Lattice parameter a and density in crystals with the bcc structure

I ran r2SCAN calculations in GPAW 26.7.0 for 8 crystals with the bcc structure, and the table collects the resulting lattice parameter a and density.

```
crystal,a (Å),density (g/cm³)
Pt,3.1448,20.8
Hf,3.5460,13.3
Ni,2.7571,9.3
Cu,2.8529,9.1
Nb,3.3045,8.6
Zr,3.5751,6.6
La,4.2551,6.0
Ca,4.4265,1.5
```

If I sort the table by density, Pt comes out on top at 20.8 g/cm³ and Ca at the bottom at 1.5 g/cm³. I see a general tendency for the lattice parameter a to be smaller when the density is higher. It is a tendency, not a law. The rule does not hold for Pt compared with Ni. Its density is higher (20.8 g/cm³ versus 9.3 g/cm³), but its lattice parameter a is larger (3.1448 Å versus 2.7571 Å).